Volume per atom and density of crystals of space group P-1

Listed here are 9 crystals of space group P-1 together with their volume per atom and density, which were obtained from PBEsol calculations in the unnamed plane-wave code. As for the mean atomic mass, it is fixed by the formula and does not depend on the calculations.

| crystal | volume per atom (Å³) | mean atomic mass (u) | density (g/cm³) |
|---|---|---|---|
| ScAl3N4 | 10.60 | 22.74 | 3.563 |
| Na | 37.81 | 22.99 | 1.010 |
| Al | 16.58 | 26.98 | 2.702 |
| CuWO4 | 11.02 | 51.90 | 7.822 |
| Nb | 17.52 | 92.91 | 8.806 |
| In2Se3 | 25.92 | 93.31 | 5.978 |
| Sn | 26.26 | 118.71 | 7.507 |
| Sb | 29.99 | 121.76 | 6.741 |
| Hf | 21.54 | 178.49 | 13.758 |

- Among these crystals, Hf has the highest density, 13.758 g/cm³, and Na the lowest density, 1.010 g/cm³.
- There is a general tendency for the density to be higher where the mean atomic mass is higher.
- An exception is Sb: its mean atomic mass (121.76 u) is higher than that of Nb (92.91 u), yet its density, 6.741 g/cm³, is lower than that of Nb (8.806 g/cm³).
- Despite its heavier atoms, Sb is less dense than Nb. The reason is the larger room each atom of Sb occupies, 29.99 Å³ compared with 17.52 Å³, since density is mean atomic mass over volume per atom.